**Crystals of space group P2/c and their band gap and lattice parameter c**

Below, 7 crystals of space group P2/c are listed together with their band gap and lattice parameter c. All values were obtained from calculations with AM05 in SIESTA 5.4.2.

| crystal | band gap (eV) | c (Å) |
|---|---|---|
| MgWO4 | 3.21 | 4.9504 |
| TaInO4 | 3.45 | 5.1745 |
| YNbO4 | 3.27 | 5.2966 |
| LaNbO4 | 3.26 | 5.4721 |
| HfTiO4 | 2.82 | 5.7502 |
| ZrTiO4 | 2.74 | 5.7791 |
| BiSb | 0.00 | 7.7378 |

- Among the crystals listed, TaInO4 has the largest band gap, at 3.45 eV, and BiSb the smallest, at 0.00 eV.
- Crystals with a larger band gap tend to have a smaller lattice parameter c.
- An exception is formed by YNbO4 and MgWO4: YNbO4 has the larger band gap (3.27 eV against 3.21 eV), yet its lattice parameter c is larger (5.2966 Å against 4.9504 Å).